### Comparison of point defects in crystals that contain zinc by gap between filled and empty levels and defect formation energy

For 10 point defects in crystals that contain zinc, the gap between filled and empty levels and defect formation energy given below were calculated with PBEsol in VASP.

```
crystal     crystal structure                                                                        defect  gap between filled and empty levels (eV)  defect formation energy (eV)
ZnGeN2                    R3m    O interstitial, −0.8% biaxial strain in the (0001) plane, cell of 29 atoms                                     0.015                          0.96
MgZnCdS3                 P3m1                                           Mg-on-Zn antisite, cell of 24 atoms                                     1.831                         −1.30
Zn6Cd2SeS7               P3m1                                    Zn vacancy (site 3 of 6), cell of 47 atoms                                     0.000                          3.96
ZnTe                    I-4m2     H interstitial, +1.6% biaxial strain in the (001) plane, cell of 33 atoms                                     0.248                          1.86
Mg2ZnCdO4                  Pm                                    Mg vacancy (site 2 of 2), cell of 31 atoms                                     0.000                          8.61
MgZn2O3                 I-4m2  Mg-on-Zn antisite, −2.4% biaxial strain in the (001) plane, cell of 30 atoms                                     1.521                         −2.42
MgZn3Se2S2               Amm2                                           Se-on-Mg antisite, cell of 32 atoms                                     0.927                          4.25
Cu2ZnSnS4                 I-4                                    Cu vacancy (site 2 of 2), cell of 31 atoms                                     0.000                          0.85
Ba2ZnWO6                Fm-3m                                           Zn-on-Ba antisite, cell of 30 atoms                                     2.565                          5.59
MgZn5O6                  P3m1                                     O vacancy (site 4 of 6), cell of 35 atoms                                     1.244                          3.81
```

Of the crystals listed, 4 contain oxygen. Their gap between filled and empty levels averages 1.333 eV, that of the others 0.503 eV. The defect formation energy and the gap between filled and empty levels show no clear relation in this table. The defects are neutral, and their energies refer to atoms exchanged with the pure elements.